## Surface energy, density of states near the Fermi level and work function of films that contain nickel

The table below lists 15 films that contain nickel with their surface energy, density of states near the Fermi level and work function. All values were calculated with PBEsol in VASP.

| crystal | crystal structure | film | surface energy (J/m²) | DOS within 0.2 eV of the Fermi level (states/eV per atom) | work function (eV) |
|---|---|---|---|---|---|
| CoNiB2(010) | Amm2 | 7.2 Å | 3.17 | 0.593 | 5.1 |
| Fe3Co2Ni(100) | Cmmm | 7.6 Å | 2.61 | 0.964 | 4.9 |
| Fe3CoNiPt(110) | P4mm | 5.6 Å | 2.53 | 0.905 | 5.0 |
| CoNiMoSi3(11-20) | R3m | 5.7 Å | 2.15 | 0.746 | 4.6 |
| NiCu4(10-11) | R-3m | 8.6 Å | 2.04 | 0.545 | 4.7 |
| Ni2MoSi3(11-20) | R3m | 3.7 Å | 1.92 | 0.648 | 4.7 |
| AlNi(11-20) | P3m1 | 4.1 Å | 1.86 | 0.930 | 4.4 |
| Ni2Ge(010) | Pnma | 7.6 Å | 1.82 | 0.631 | 4.9 |
| TiAl4Ni(010) | Amm2 | 5.9 Å | 1.70 | 0.683 | 4.3 |
| Ni2Si(111) | antifluorite | 6.1 Å | 1.57 | 0.315 | 4.5 |
| Mg3NiC4(010) | Immm | 10.8 Å | 1.28 | 0.311 | 3.9 |
| Ni3Sn4(001) | C2/m | 5.0 Å | 1.02 | 0.715 | 4.4 |
| Ni2SiGe(001) | P2_1 | 13.8 Å | 0.98 | 0.435 | 4.6 |
| ZnInNiBi(11-20) | P3m1 | 8.6 Å | 0.84 | 0.603 | 4.3 |
| SrNiAgAs2(100) | I-4m2 | 8.5 Å | 0.79 | 0.509 | 3.9 |

In most cases, the crystal with the higher surface energy also has the larger work function. An exception: CoNiMoSi3(11-20) has a surface energy of 2.15 J/m² and Ni2Ge(010) one of 1.82 J/m², so the surface energy of CoNiMoSi3(11-20) is higher. Even so, the work function of CoNiMoSi3(11-20) (4.6 eV) is smaller than that of Ni2Ge(010) (4.9 eV). Compare TiAl4Ni(010) with Ni2SiGe(001) as well: with 1.70 J/m² against 0.98 J/m², TiAl4Ni(010) has the higher surface energy, but with 4.3 eV against 4.6 eV, its work function is smaller. The 4 crystals that contain cobalt have a mean surface energy of 2.61 J/m², while the others average 1.44 J/m². CoNiB2(010) has the highest surface energy of all entries (3.17 J/m²), while SrNiAgAs2(100) has the lowest (0.79 J/m²).